Using SevenNet-0 in SevenNet, we calculate the bulk modulus and density for each of 12 crystals that contain ruthenium. The table shows the values.

| crystal | structure | bulk modulus (GPa) | density (g/cm³) |
|---|---|---|---|
| NiIrRuSi6 | I4mm | 139.20 | 6.628 |
| Ti2Al3IrRu4 | P4mm | 207.95 | 9.123 |
| Ba2NaRuO6 | Fm-3m | 76.56 | 5.623 |
| NiPt2Ru | P4/mmm | 239.35 | 16.293 |
| NiRu3Si4 | Pm | 185.57 | 7.328 |
| Co2NiRu3 | P-3m1 | 244.52 | 10.968 |
| BaSrTiRuO6 | P4/mmm | 151.57 | 6.086 |
| Co2Ru3Mo3 | R32 | 259.88 | 10.627 |
| Ni2Pt3Ru | C2/m | 252.75 | 16.091 |
| Ba2TiRuO6 | Fm-3m | 151.13 | 6.516 |
| SrZrRu2O6 | Fm-3m | 201.86 | 6.538 |
| HfTiTaRuO8 | P-1 | 209.85 | 7.540 |

In most cases, a higher density goes with a higher bulk modulus. NiPt2Ru and Co2Ru3Mo3 go against this tendency. The density of NiPt2Ru is higher (16.293 g/cm³ against 10.627 g/cm³), yet its bulk modulus is lower (239.35 GPa against 259.88 GPa). The 3 crystals that contain barium have a mean bulk modulus of 126.42 GPa, the others one of 215.66 GPa. Co2Ru3Mo3 has the highest bulk modulus in the table, 259.88 GPa, and Ba2NaRuO6 has the lowest bulk modulus, 76.56 GPa.

Whether all of these crystals can be made lies outside what such calculations show, and some are known only on paper.